## Comparison of mean nearest-neighbour distance and density across crystals of three elements

Calculations with PET-OMat-S+D3(BJ) in UPET 0.3.1 were carried out for 12 crystals of three elements, and the resulting mean nearest-neighbour distance and density are tabulated below. It should be kept in mind that the mean atomic mass depends only on the formula and is not a computed result.

| crystal | mean atomic mass (u) | mean nearest-neighbour distance (Å) | density (g/cm³) |
|---|---|---|---|
| WTeSe (P-3m1) | 130 | 2.61 | 9.754 |
| Lu2Si2O7 (C2/m) | 47 | 1.74 | 6.269 |
| Ga5CuTe8 (P-42m) | 102 | 2.62 | 5.777 |
| Sn3Se5S (R3) | 87 | 2.67 | 5.720 |
| Zn5Te4Se (I-4) | 92 | 2.55 | 5.630 |
| In4SbAs3 (P3m1) | 101 | 2.67 | 5.537 |
| BaSrTe2 (P4/mmm) | 120 | 3.41 | 5.011 |
| ZnCd2S3 (C2) | 64 | 2.41 | 4.626 |
| CsAlF4 (P4/mmm) | 39 | 2.02 | 4.260 |
| Ga3P3H2 (R3m) | 38 | 1.89 | 3.644 |
| LiAlO2 (R-3m) | 16 | 1.96 | 3.443 |
| ZnPS3 (C2/m) | 39 | 2.14 | 3.286 |

On the whole, a higher mean atomic mass is accompanied by a larger mean nearest-neighbour distance, though some exceptions occur. An exception to this is found in WTeSe and Sn3Se5S. The mean atomic mass of WTeSe is higher (130 u against 87 u), yet its mean nearest-neighbour distance is smaller, at 2.61 Å compared with 2.67 Å. The mean nearest-neighbour distance ranges from 1.74 Å for Lu2Si2O7 to 3.41 Å for BaSrTe2.